### C-axis product of resistivity and mean free path, volume per atom and c-axis Drude plasma energy of crystals that contain nickel

We calculated the c-axis product of resistivity and mean free path, volume per atom and c-axis Drude plasma energy of 6 crystals that contain nickel with PBEsol, using the unnamed plane-wave code. The results are shown in the table below. We should keep in mind that the mean atomic mass is not a calculated result. It is simply read off from the formula.

```
crystal	c-axis product of resistivity and mean free path (×10⁻¹⁶ Ω m²)	volume per atom (Å³)	c-axis Drude plasma energy (eV)	mean atomic mass (u)
BaNi2P2 (I4/mmm)	18.687	17.656	3.8	63.3
LaNi2P2 (I4/mmm)	12.656	14.916	4.4	63.6
TiNi (P4/nmm)	13.766	13.150	3.3	53.3
Mg2Ni3P (R-3m)	5.972	12.526	6.9	42.6
NiIr (R-3m)	3.904	12.431	7.4	125.5
NiCu2 (I4/mmm)	8.443	10.935	6.0	61.9
```

The volume per atom spans a range from 10.935 Å³ for NiCu2 up to 17.656 Å³ for BaNi2P2. These are the smallest and largest values in the table. As a rule, crystals with a larger volume per atom also have a larger c-axis product of resistivity and mean free path, though the rule does not hold in every case. LaNi2P2 does not follow this pattern. Its volume per atom of 14.916 Å³ is larger than the 13.150 Å³ of TiNi, yet its c-axis product of resistivity and mean free path, 12.656 ×10⁻¹⁶ Ω m², is smaller than that of TiNi (13.766 ×10⁻¹⁶ Ω m²).